The table below lists the maximum atomic spin moment, work function and surface energy of 9 films that contain selenium, all calculated with PBE in SIESTA 5.4.2.

| crystal | crystal structure | film | max. spin moment of an atom (μB) | work function (eV) | surface energy (J/m²) |
|---|---|---|---|---|---|
| MnCrSe2(10-10) | P-3m1 | 13.2 Å | 4.231 | 4.676 | 0.551 |
| MnNiTeSe(11-20) | P3m1 | 5.8 Å | 3.744 | 4.940 | 0.303 |
| TiCrSe2(10-10) | P-3m1 | 6.4 Å | 3.685 | 4.322 | 0.500 |
| NaCrSe2(11-20) | R-3m | 5.7 Å | 3.496 | 3.974 | 0.686 |
| CrAgSe2(11-20) | R3m | 5.6 Å | 3.265 | 4.956 | 0.547 |
| FeCuSe2(11-20) | P3m1 | 3.9 Å | 3.219 | 5.193 | 0.356 |
| FeSe(10-10) | wurtzite | 10.1 Å | 2.506 | 5.082 | -0.253 |
| CdNiSe2(11-20) | R3m | 4.1 Å | 0.607 | 5.184 | 0.327 |
| SrCo2SeC(100) | I4mm | 5.4 Å | 0.466 | 3.045 | 1.036 |

Looking at work function alone, FeCuSe2(11-20) leads with 5.193 eV, and SrCo2SeC(100) trails with 3.045 eV. As a rule, the surface energy falls as the work function rises in this table. Not every pair fits. With a work function of 5.193 eV, FeCuSe2(11-20) is ahead of MnNiTeSe(11-20) at 4.940 eV, but its surface energy of 0.356 J/m² is higher than the 0.303 J/m² of MnNiTeSe(11-20).